A table of films with (100) faces with electron affinity, ionisation energy and band gap

Here are 9 films with (100) faces. We calculated their electron affinity, ionisation energy and band gap with PBEsol+D3(BJ), using SIESTA. Before these runs, the structures had already been relaxed, using PBEsol.

| crystal | crystal structure | film | electron affinity (eV) | ionisation energy (eV) | band gap (eV) |
|---|---|---|---|---|---|
| Al2O3(100) | C2/m | 11.5 Å | 2.788 | 7.1 | 4.27 |
| AgAuTe(100) | Cmcm | 4.4 Å | 3.114 | 5.2 | 2.14 |
| Ga3As2P(100) | Pmn2_1 | 4.0 Å | 3.577 | 5.3 | 1.68 |
| GaIn2P3(100) | I-4m2 | 4.0 Å | 3.644 | 5.2 | 1.58 |
| Al3GaInAs5(100) | Imm2 | 4.1 Å | 3.625 | 5.2 | 1.56 |
| GaInP2(100) | Pmn2_1 | 8.0 Å | 3.956 | 5.3 | 1.30 |
| Ag2GeS3(100) | Cmc2_1 | 11.7 Å | 4.464 | 5.6 | 1.16 |
| SnO2(100) | I4/m | 5.3 Å | 6.542 | 6.8 | 0.27 |
| KCuS2(100) | Cmcm | 10.8 Å | 4.227 | 4.5 | 0.26 |

Which crystal has the largest electron affinity? That's SnO2(100), at 6.542 eV. The smallest belongs to Al2O3(100), at 2.788 eV. The electron affinity and the band gap mostly pull in opposite directions. The crystals with the larger electron affinity tend to have the smaller band gap. The trend isn't perfect. Compare GaIn2P3(100) with Al3GaInAs5(100). Electron affinity: 3.644 eV and 3.625 eV. Band gap: 1.58 eV and 1.56 eV. So GaIn2P3(100) has the larger electron affinity, but its band gap is larger.